# Calculated mean nearest-neighbour distance and density for crystals that contain oxygen

Calculations with GFN1-xTB in tblite were carried out for 15 crystals that contain oxygen, and the resulting mean nearest-neighbour distance and density are tabulated below. The mean atomic mass column follows directly from the formula, not from the calculations.

```
crystal     structure  mean nearest-neighbour distance (Å)  mean atomic mass (u)  density (g/cm³)
Ga4CdSnO8       F-43m                               2.0662                  45.6              6.2
Ti4O5            I4/m                               2.0421                  30.2              5.0
NbRu3O8           R-3                               1.9849                  43.7              7.4
NbRu3O8          Cmmm                               1.9449                  43.7              6.8
AlGa3O6            R3                               1.9305                  33.2              5.3
AlGa3O6           R-3                               1.9305                  33.2              5.3
Ru3PbO8          C2/m                               1.9253                  53.2              7.5
YAl2Ga5O12         R3                               1.9116                  34.2              5.4
Ga3InO6            Cm                               1.8952                  42.0              5.9
ScGa3O6            R3                               1.8876                  35.0              5.8
Ti2O3            R-3c                               1.8772                  28.7              5.0
CaGa4O7          C2/c                               1.8688                  35.9              4.5
AlGa3O6            Cm                               1.8676                  33.2              5.0
Ti3AlO6            R3                               1.8399                  26.7              4.6
BeGa2O4        P2_1/m                               1.7616                  30.4              4.3
```

The density mostly increases along with the mean nearest-neighbour distance. Ti4O5 does not follow this tendency. Compared with Ga3InO6, it has the larger mean nearest-neighbour distance (2.0421 Å against 1.8952 Å), but the lower density (5.0 g/cm³ against 5.9 g/cm³).